**Effective electron mass and band gap of crystals that contain aluminium**

The following table contains calculated effective electron mass and band gap for 11 crystals that contain aluminium. All calculations used PBE and were run in VASP 6.6.1.

| crystal | structure | electron mass (mₑ) | band gap (eV) |
|---|---|---|---|
| LuYAl6O12 | P1 | 0.38 | 3.9 |
| Al3Ga2BN6 | P31m | 0.29 | 3.2 |
| Nb3AlGa2N8 | Pm | 1.00 | 1.6 |
| Al3GaB2P6 | Pm | 0.40 | 0.9 |
| YSc4AlInN7 | Imm2 | 0.31 | 0.7 |
| Al2Ga6As7P | Cm | 0.04 | 0.6 |
| AlGaSeO6 | P-42_1m | 0.26 | 0.5 |
| AlGa2As3 | P6_3mc | 0.04 | 0.5 |
| Al3GaSe6 | R3 | 0.06 | 0.4 |
| Al5AgSe8 | F-43m | 0.09 | 0.4 |
| Al3Ga2Sb2As2P | Cm | 0.07 | 0.3 |

Of the crystals listed, 3 contain nitrogen. Their effective electron mass averages 0.53 mₑ, whereas the remaining crystals average 0.17 mₑ. As a rule, though not in every case, the effective electron mass is larger for crystals whose band gap is larger. Al2Ga6As7P and Al5AgSe8 provide a counterexample. The band gap of Al2Ga6As7P is larger (0.6 eV against 0.4 eV), but the effective electron mass of Al2Ga6As7P is smaller (0.04 mₑ against 0.09 mₑ).